# Results: ionisation energy, electron affinity and band gap of films with (110) faces

All 10 films with (110) faces in the table were calculated in GPAW with PBE0@PBE, and the ionisation energy, electron affinity and band gap given are the resulting values. The geometries used here come from an earlier relaxation with PBEsol.

```json
[
  {"crystal": "NaC(110)", "crystal structure": "I4_1/acd", "film": "4.7 Å", "ionisation energy (eV)": 5.966, "electron affinity (eV)": 0.469, "band gap (eV)": 5.497},
  {"crystal": "K2SiF6(110)", "crystal structure": "Fm-3m", "film": "8.6 Å", "ionisation energy (eV)": 10.558, "electron affinity (eV)": 0.903, "band gap (eV)": 9.655},
  {"crystal": "Na2BrCl(110)", "crystal structure": "P4/mmm", "film": "14.4 Å", "ionisation energy (eV)": 7.859, "electron affinity (eV)": 1.259, "band gap (eV)": 6.600},
  {"crystal": "SiC(110)", "crystal structure": "zinc blende", "film": "12.3 Å, H-capped", "ionisation energy (eV)": 6.053, "electron affinity (eV)": 2.676, "band gap (eV)": 3.377},
  {"crystal": "SiGe(110)", "crystal structure": "zinc blende", "film": "11.8 Å, H-capped", "ionisation energy (eV)": 5.143, "electron affinity (eV)": 2.934, "band gap (eV)": 2.209},
  {"crystal": "ZnS(110)", "crystal structure": "zinc blende", "film": "15.1 Å", "ionisation energy (eV)": 7.258, "electron affinity (eV)": 2.979, "band gap (eV)": 4.279},
  {"crystal": "Pb3Te2Se(110)", "crystal structure": "I4/mmm", "film": "12.7 Å", "ionisation energy (eV)": 5.062, "electron affinity (eV)": 3.115, "band gap (eV)": 1.947},
  {"crystal": "In2Se3(110)", "crystal structure": "Imm2", "film": "3.9 Å", "ionisation energy (eV)": 6.671, "electron affinity (eV)": 3.388, "band gap (eV)": 3.283},
  {"crystal": "Al2SbAs(110)", "crystal structure": "–", "film": "8 Å, Sb at the surface", "ionisation energy (eV)": 5.411, "electron affinity (eV)": 3.745, "band gap (eV)": 1.666},
  {"crystal": "In2TeS(110)", "crystal structure": "Pmn2_1", "film": "7.8 Å", "ionisation energy (eV)": 6.098, "electron affinity (eV)": 4.179, "band gap (eV)": 1.919}
]
```

- The electron affinity ranges from 0.469 eV for NaC(110) up to 4.179 eV for In2TeS(110).
- A larger band gap tends to go with a smaller electron affinity, although not in every case.
- This does not hold for K2SiF6(110) and NaC(110). The band gap of K2SiF6(110) is larger (9.655 eV against 5.497 eV), but its electron affinity of 0.903 eV is larger than the 0.469 eV of NaC(110).